For 8 crystals of two elements, the table gives the effective electron mass and band gap as calculated with LDA in SIESTA 5.4.2. The structures were relaxed beforehand with PBE, a different method. Unlike the other columns, the mean atomic mass is taken from the formula.

| crystal | electron mass (mₑ) | band gap (eV) | mean atomic mass (u) |
|---|---|---|---|
| TaN (I4_1md) | 0.452 | 0.5 | 97.48 |
| Ta3N5 (Cmcm) | 0.383 | 1.1 | 76.61 |
| Si2Ge3 (R3m) | 0.047 | 0.3 | 54.81 |
| Si3Ge (P3) | 0.253 | 0.3 | 39.22 |
| NaS (P-62m) | 0.367 | 0.7 | 27.52 |
| TiO2 (Pnma) | 2.313 | 2.9 | 26.62 |
| Na2O (Pnma) | 0.277 | 1.7 | 20.66 |
| Si3N4 (P31c) | 0.692 | 4.4 | 20.04 |

- Where the effective electron mass is larger, the band gap is usually larger too.
- Compare TaN and Na2O: the effective electron mass of TaN is larger (0.452 mₑ against 0.277 mₑ), but its band gap is smaller (0.5 eV against 1.7 eV).
- The effective electron mass ranges from 0.047 mₑ for Si2Ge3 to 2.313 mₑ for TiO2.